Calculated lattice parameter a, band gap and formation energy for crystals of space group Cmm2 that contain phosphorus

The table below lists the lattice parameter a, band gap and formation energy of 10 crystals of space group Cmm2 that contain phosphorus, calculated with PBEsol in VASP. The mean atomic mass in the table is not a result of the calculations but follows directly from the formula.

\begin{tabular}{lrrrr}
\hline
crystal & a (Å) & band gap (eV) & formation energy (eV/atom) & mean atomic mass (u) \\
\hline
Y3ZnTlAs2P2 & 8.9789 & 0.82 & -0.73 & 83.14 \\
Sc3Al3Ga2P8 & 7.8766 & 0.77 & -0.60 & 37.69 \\
AlGaIn2As2P2 & 8.1165 & 0.64 & -0.29 & 67.27 \\
AlIn3As2P2 & 8.2914 & 0.62 & -0.26 & 72.90 \\
Al2In2SbP3 & 8.2036 & 0.36 & -0.26 & 62.29 \\
AlGa3P2N2 & 7.0105 & 0.00 & -0.40 & 40.76 \\
GaB3Sb2P2 & 7.1075 & 0.00 & 0.19 & 50.95 \\
Ga2In2SbP3 & 8.1746 & 0.00 & -0.18 & 72.97 \\
GaIn3Sb2P2 & 8.5594 & 0.00 & -0.10 & 89.96 \\
In2B2SbP3 & 6.4916 & 0.00 & 0.15 & 58.24 \\
\hline
\end{tabular}

The smallest lattice parameter a is obtained for In2B2SbP3 (6.4916 Å) and the largest lattice parameter a for Y3ZnTlAs2P2 (8.9789 Å). A larger lattice parameter a mostly goes together with a higher mean atomic mass in this table. An exception is found for Sc3Al3Ga2P8 and In2B2SbP3: Sc3Al3Ga2P8 has the larger lattice parameter a of the two (7.8766 Å against 6.4916 Å), yet its mean atomic mass is lower (37.69 u against 58.24 u). The mean lattice parameter a is 8.4623 Å for the 3 crystals that contain arsenic and 7.6320 Å for all others in the table.